**The calculated volume per atom and estimated Vickers hardness of a set of crystals that contain indium**

For each of 9 crystals that contain indium, the table gives the volume per atom and estimated Vickers hardness, computed with SevenNet-l3i5+D3(BJ) using the SevenNet code.

| crystal | structure | volume per atom (Å³) | estimated Vickers hardness (GPa) |
|---|---|---|---|
| AlIn2Sb3 | P3m1 | 32.968 | 2 |
| GaInSb2 | P3m1 | 31.678 | 2 |
| Ga3In2SbAs4 | R3m | 26.348 | 3 |
| AlIn2As3 | P3m1 | 26.642 | 4 |
| Al3In5As4P4 | Cm | 24.753 | 5 |
| Ga2InP3 | P6_3mc | 21.915 | 5 |
| AlIn2P3 | P3m1 | 23.617 | 5 |
| AlIn2N3 | P3m1 | 13.950 | 9 |
| Ga3InN4 | P-43m | 12.511 | 12 |

On the whole, crystals with a larger volume per atom have a lower estimated Vickers hardness, though the rule is not strict. The comparison of AlIn2As3 with Ga3In2SbAs4 goes against the trend. With 26.642 Å³ to 26.348 Å³, AlIn2As3 has the larger volume per atom, but with 4 GPa to 3 GPa, its estimated Vickers hardness is the higher of the two. Among the 3 crystals that contain antimony, the mean estimated Vickers hardness comes to 2 GPa, whereas the other crystals average 7 GPa.